## Band gap, effective electron mass, volume per atom and formation energy of crystals of space group P-4m2

We now look at 10 crystals of space group P-4m2. Their band gap, effective electron mass, volume per atom and formation energy, as given below, come from r2SCAN+rVV10 calculations carried out in the unnamed code.

| crystal | band gap (eV) | electron mass (mₑ) | volume per atom (Å³) | formation energy (eV/atom) |
|---|---|---|---|---|
| CdCoSe2 | 0.5 | 0.969 | 23.495 | -0.24 |
| SiPbS4 | 0.9 | 0.231 | 23.827 | -0.35 |
| TiSiS4 | 1.0 | 1.820 | 22.123 | -1.02 |
| SiSnS4 | 1.7 | 0.338 | 23.276 | -0.58 |
| SiGeS4 | 1.7 | 0.427 | 21.520 | -0.61 |
| ZnHgI4 | 2.0 | 0.263 | 37.909 | -0.76 |
| MgHgI4 | 2.1 | 0.369 | 40.145 | -1.01 |
| CsTl3Sn2Cl12 | 2.9 | 0.459 | 27.534 | -1.45 |
| MgMnS2 | 2.9 | 1.369 | 21.795 | -1.44 |
| Cs3TlSn2Cl12 | 3.0 | 0.513 | 29.280 | -1.74 |

For the band gap, the two extremes are Cs3TlSn2Cl12, at 3.0 eV, and CdCoSe2, at 0.5 eV. There is a general tendency for the band gap to be smaller in crystals whose formation energy is higher. An exception appears with ZnHgI4 and TiSiS4. The band gap of ZnHgI4 is larger (2.0 eV, against 1.0 eV for TiSiS4), even though ZnHgI4 has the higher formation energy (-0.76 eV/atom, against -1.02 eV/atom). If we separate out the 3 crystals that contain tin, their band gap averages 2.5 eV. For the rest, the average is 1.6 eV.